In this example, 16 crystals that contain arsenic are compared. Their volume per atom and density were calculated with PBE, using VASP 6.6.1. No calculation is needed for the mean atomic mass, since it follows from the formula of each crystal.

```
crystal     structure  mean atomic mass (u)  volume per atom (Å³)  density (g/cm³)
B4AsN3           Pmm2                  20.0                  7.70              4.3
As2Se          P4/mmm                  76.3                 25.66              4.9
InB3As4         I-42m                  55.9                 17.17              5.4
LuGaAs2        P4/mmm                  98.6                 22.28              7.4
MgAs3      Cu3Au type                  62.3                 19.50              5.3
Sb2As     cubic Laves                 106.1                 27.03              6.5
Ga3Sb2As         P3m1                  87.9                 28.00              5.2
Ga2BAs3         I-4m2                  62.5                 20.19              5.1
B2As3           P-4m2                  49.3                 14.20              5.8
Al2BAs2        P4/mmm                  42.9                 18.08              3.9
Ca3As           Im-3m                  48.8                 34.88              2.3
YSb3As4         Pm-3m                  94.2                 26.20              6.0
InB2As3        P4/mmm                  60.2                 17.03              5.9
Al5As              C2                  35.0                 17.20              3.4
Ga3Sb2As        I-4m2                  87.9                 27.95              5.2
As2Se       CdI2 type                  76.3                 21.26              6.0
```

- The lowest density in this set, 2.3 g/cm³, belongs to Ca3As, and the highest density, 7.4 g/cm³, belongs to LuGaAs2.
- In general, the mean atomic mass tends to be higher where the density is higher. This is a tendency, not a strict rule.
- Not all crystals follow the trend, as B2As3 and As2Se (P4/mmm) show. The density is higher for B2As3 (5.8 g/cm³ versus 4.9 g/cm³), but the mean atomic mass of B2As3, 49.3 u, is lower than that of As2Se (P4/mmm), 76.3 u.
- Although the atoms of As2Se (P4/mmm) are heavier, it is the less dense of the two. This is explained by the room they take up: the volume per atom is 25.66 Å³ for As2Se (P4/mmm), compared with 14.20 Å³ for B2As3.